Calculated data: net spin moment per atom, mean nearest-neighbour distance and density of states near the Fermi level of 8 crystals that contain iron. Method: WC. Program: SIESTA 5.4.2. Mean atomic mass does not depend on the calculations. The formula fixes it.

```
crystal              net moment per atom (μB)  mean atomic mass (u)  mean nearest-neighbour distance (Å)  DOS within 0.2 eV of the Fermi level (states/eV per atom)
Fe3CoB4 (Pm)                             0.43                 33.71                                1.960                                                        0.7
SrFeO2 (P4/mmm)                          0.78                 43.87                                2.101                                                        0.5
FeGe (P2_13)                             0.54                 64.24                                2.355                                                        0.8
Fe2Ni (cubic Laves)                      1.62                 56.79                                2.414                                                        0.8
FeCo (Cmme)                              2.14                 57.39                                2.414                                                        1.0
Fe2Co2Ni3Pd (Pmm2)                       1.40                 64.01                                2.471                                                        0.7
FeCo3 (Cmmm)                             1.84                 58.16                                2.472                                                        1.0
FeNi (WC type)                           1.60                 57.27                                2.478                                                        0.8
```

The largest net spin moment per atom is that of FeCo, at 2.14 μB. The smallest net spin moment per atom is that of Fe3CoB4, at 0.43 μB. There is a tendency here. Crystals with a higher density of states near the Fermi level usually have a larger net spin moment per atom. An example that breaks the trend is FeGe, whose density of states near the Fermi level of 0.8 states/eV per atom is higher than the 0.7 states/eV per atom of Fe2Co2Ni3Pd, but whose net spin moment per atom of 0.54 μB is smaller than the 1.40 μB of Fe2Co2Ni3Pd.